**Table of formation energy and minimum direct gap for crystals that contain tin**

We calculated the formation energy and minimum direct gap of 11 crystals that contain tin with r2SCAN+D3(BJ). The calculations were run in GPAW 26.7.0, and the results are collected in the table below.

<table>
<tr><th>crystal</th><th>structure</th><th>formation energy (eV/atom)</th><th>minimum direct gap (eV)</th></tr>
<tr><td>ZnSn2O3</td><td>Cmm2</td><td>-1.303</td><td>1.55</td></tr>
<tr><td>ZrSn3S8</td><td>P2/m</td><td>-0.895</td><td>1.37</td></tr>
<tr><td>ZnSn5O6</td><td>P4mm</td><td>-1.343</td><td>1.48</td></tr>
<tr><td>GeSnBi4Te8</td><td>Cm</td><td>-0.218</td><td>0.27</td></tr>
<tr><td>TiSn2Se2S4</td><td>P3m1</td><td>-0.835</td><td>0.53</td></tr>
<tr><td>WSnS4</td><td>P-6m2</td><td>-0.538</td><td>1.31</td></tr>
<tr><td>SnAsBr</td><td>P3m1</td><td>-0.324</td><td>1.14</td></tr>
<tr><td>MgSn5O6</td><td>Cm</td><td>-1.574</td><td>1.51</td></tr>
<tr><td>ZnSnN2</td><td>P2_1/c</td><td>-0.066</td><td>0.51</td></tr>
<tr><td>TiSn2Se3S3</td><td>R3</td><td>-0.761</td><td>0.77</td></tr>
<tr><td>ZrHfSn2S8</td><td>Pm</td><td>-1.225</td><td>1.59</td></tr>
</table>

Among these crystals the minimum direct gap is largest for ZrHfSn2S8 and smallest for GeSnBi4Te8, with values of 1.59 eV and 0.27 eV. The minimum direct gap and the formation energy tend to run in opposite directions here. Where the minimum direct gap is larger, the formation energy is mostly lower. WSnS4 and TiSn2Se2S4 show an exception. The minimum direct gap is larger for WSnS4 (1.31 eV, against 0.53 eV for TiSn2Se2S4), yet the formation energy of WSnS4 is higher: -0.538 eV/atom against -0.835 eV/atom. ZrHfSn2S8 and ZnSn5O6 likewise go against the tendency. Of the two, ZrHfSn2S8 has the larger minimum direct gap (1.59 eV, compared with 1.48 eV for ZnSn5O6), and still its formation energy of -1.225 eV/atom is higher than the -1.343 eV/atom of ZnSn5O6. A mean minimum direct gap of 1.51 eV is found for the 3 crystals that contain oxygen, against 0.94 eV for all other crystals in the table.